Calculated mean nearest-neighbour distance and band gap of single layers

Below are the mean nearest-neighbour distance and band gap of 9 single layers, as calculated using PW91 in GPAW 26.7.0.

\begin{tabular}{lrr}
\hline
crystal & mean nearest-neighbour distance (Å) & band gap (eV) \\
\hline
HfSnSe3S & 2.63 & 0.000 \\
ReSeS & 2.45 & 0.000 \\
NbSeO & 2.27 & 0.000 \\
TiTeSe & 2.65 & 0.171 \\
WTe2 & 2.74 & 1.054 \\
WSe2 & 2.55 & 1.532 \\
W2Se3S & 2.48 & 1.582 \\
WS2 & 2.42 & 1.796 \\
Mg3BrCl5 & 2.54 & 5.590 \\
\hline
\end{tabular}

The mean nearest-neighbour distance and the band gap do not appear to be related in any consistent way here. The mean nearest-neighbour distance ranges from 2.27 Å for NbSeO to 2.74 Å for WTe2. The mean nearest-neighbour distance hardly differs between WSe2 and Mg3BrCl5 (2.55 Å, 2.54 Å), whereas the band gap does (1.532 eV, 5.590 eV).